For 9 crystals of space group Pmc2_1 that contain silicon, the formation energy, lattice parameter c and mean nearest-neighbour distance were calculated with LDA, using GPAW 26.7.0. The results are given in the following table.

```
crystal   formation energy (eV/atom)  c (Å)  mean nearest-neighbour distance (Å)
NiPtSi2                      -0.6572   5.33                                2.301
CoNiSiGe                     -0.4913   5.18                                2.262
VPt2Si3                      -0.6710   5.37                                2.414
NiPdSiGe                     -0.5092   5.37                                2.330
PdIrSi2                      -0.7027   5.41                                2.394
ZrTiSi2                      -0.9000   6.69                                2.511
Pt2MoSi3                     -0.6864   5.44                                2.421
Ni2SiGe                      -0.4832   5.13                                2.268
PdPtSi2                      -0.6704   5.51                                2.407
```

The largest lattice parameter c in the table is that of ZrTiSi2, at 6.69 Å, and the smallest is that of Ni2SiGe, at 5.13 Å. A larger lattice parameter c mostly goes together with a larger mean nearest-neighbour distance in this table. One departure from this concerns PdIrSi2 and VPt2Si3. Although the lattice parameter c of PdIrSi2 is larger, at 5.41 Å against 5.37 Å, its mean nearest-neighbour distance is smaller, at 2.394 Å against 2.414 Å.